## Band gaps for a set of crystals that contain sulfur

We report the band gaps of 10 crystals that contain sulfur, calculated at the LDA level with GPAW 26.7.0. Before the present calculations, each structure was relaxed with PBE+D3(BJ). Mean atomic mass is derived from composition, not from the calculations.

```
crystal	structure	mean atomic mass (u)	band gap (eV)
NbW2MoS8	P-6m2	67.8	0.000
TiWSe3S	P3m1	83.4	0.000
ZrHf2S6	P-3m1	71.2	0.618
W2Se3S	P2_1/m	106.1	0.786
W3MoSe6S2	P3m1	98.8	0.577
Re2Se3S	P3m1	106.9	0.000
TaSeS	P-6m2	97.3	0.000
MoTeS	R3m	85.2	0.312
Al4Se3S3	P2/m	44.1	0.457
PtSnSe2S2	C2/m	89.3	0.000
```

Across these crystals, mean atomic mass does not follow band gap in any evident way.

No conclusion on whether these crystals can be made follows from the calculations, and some have never been made.